Table contents: density, maximum zone-centre phonon frequency without LO shift and band gap of 16 crystals of space group Cm, from GFN1-xTB calculations performed with tblite.

\begin{tabular}{lrrr}
\hline
crystal & density (g/cm³) & max. phonon at Γ, no LO shift (cm⁻¹) & band gap (eV) \\
\hline
AlB4AsN4 & 2.7 & 1342.05 & 0.000 \\
AlB4P2N3 & 2.3 & 1167.05 & 0.920 \\
AlB3P2N2 & 3.0 & 879.46 & 0.838 \\
AlB5As3N3 & 4.6 & 871.60 & 0.210 \\
HfSi4C5 & 4.8 & 818.13 & 1.326 \\
Si3PbC4 & 5.6 & 799.15 & 2.533 \\
HfTaSi8C10 & 4.9 & 774.66 & 0.000 \\
Si5Ge4SnC2 & 4.2 & 695.49 & 0.000 \\
TaSi3Ge3C & 5.4 & 688.20 & 0.000 \\
Si6SnC & 3.2 & 619.58 & 0.000 \\
Si9Ge5 & 3.2 & 435.36 & 0.348 \\
WMo4S10 & 5.6 & 418.09 & 1.192 \\
SiGe8Sn & 4.9 & 320.06 & 0.000 \\
SiGe11 & 4.7 & 306.55 & 0.000 \\
TaWMo2Se8 & 8.6 & 297.75 & 0.000 \\
HfTi3Se8 & 5.7 & 276.38 & 0.219 \\
\hline
\end{tabular}

In most cases the maximum zone-centre phonon frequency without LO shift is lower where the density is higher. Compared with SiGe11, Si3PbC4 has a higher density (5.6 g/cm³ against 4.7 g/cm³), while its maximum zone-centre phonon frequency without LO shift is higher (799.15 cm⁻¹ against 306.55 cm⁻¹). The maximum zone-centre phonon frequency without LO shift ranges from 276.38 cm⁻¹ for HfTi3Se8 to 1342.05 cm⁻¹ for AlB4AsN4. Crystals that contain boron (4 in total) show a mean maximum zone-centre phonon frequency without LO shift of 1065.04 cm⁻¹, compared with 537.45 cm⁻¹ for the others. For Si3PbC4 and HfTi3Se8, density agrees closely (5.6 g/cm³ against 5.7 g/cm³), but maximum zone-centre phonon frequency without LO shift does not (799.15 cm⁻¹ against 276.38 cm⁻¹).